# Lattice parameter a, density and minimum direct gap across crystals with the antifluorite structure

The lattice parameter a, density and minimum direct gap below are computed values. We got them with r2SCAN+rVV10 in VASP 6.6.1, for 10 crystals with the antifluorite structure. Don't count the mean atomic mass as a result. It comes from the formula alone.

| crystal | a (Å) | density (g/cm³) | mean atomic mass (u) | minimum direct gap (eV) |
|---|---|---|---|---|
| Cs2Te | 8.88 | 3.7 | 131.14 | 2.5 |
| Rb2Te | 8.49 | 3.2 | 99.51 | 2.4 |
| K2Te | 8.13 | 2.5 | 68.60 | 2.6 |
| Rb2S | 7.72 | 2.9 | 67.67 | 2.7 |
| Na2Te | 7.25 | 3.0 | 57.86 | 2.6 |
| Li2Te | 6.49 | 3.4 | 47.16 | 3.8 |
| Mg2Si | 6.32 | 2.0 | 25.56 | 2.5 |
| Mg2C | 5.41 | 2.5 | 20.21 | 2.0 |
| Be2C | 4.33 | 2.5 | 10.01 | 4.6 |
| Li2O | 4.57 | 2.1 | 9.96 | 6.3 |

- Put the density next to the mean atomic mass. Mostly, when one goes up, so does the other.
- The trend isn't perfect. Compare Li2Te with K2Te. Density: 3.4 g/cm³ and 2.5 g/cm³. Mean atomic mass: 47.16 u and 68.60 u. So Li2Te has the higher density, but its mean atomic mass is lower.
- K2Te has heavier atoms than Li2Te. Still, K2Te is the less dense one. That is because its atoms take up more room: 44.775 Å³ per atom against 22.792 Å³. The volume difference is the whole story here.
- Here's another one. Be2C has the higher density, 2.5 g/cm³ against 2.0 g/cm³ for Mg2Si. But its mean atomic mass is lower: 10.01 u against 25.56 u.
- Why is Mg2Si less dense than Be2C? Its atoms are heavier, after all. The answer is space. Each atom in Mg2Si takes 21.022 Å³, against 6.745 Å³ in Be2C. Density is mean atomic mass over volume per atom. So the extra room wins.
- Take Li2Te 3.4 g/cm³, Na2Te 3.0 g/cm³, K2Te 2.5 g/cm³, Rb2Te 3.2 g/cm³, Cs2Te 3.7 g/cm³. One element swaps for the next one down the group. The density has no steady trend.
- There are 5 crystals here that contain tellurium. On average their density is 3.2 g/cm³, against 2.4 g/cm³ for the remaining ones.
- Which crystal has the highest density? That's Cs2Te, at 3.7 g/cm³. The lowest belongs to Mg2Si, at 2.0 g/cm³.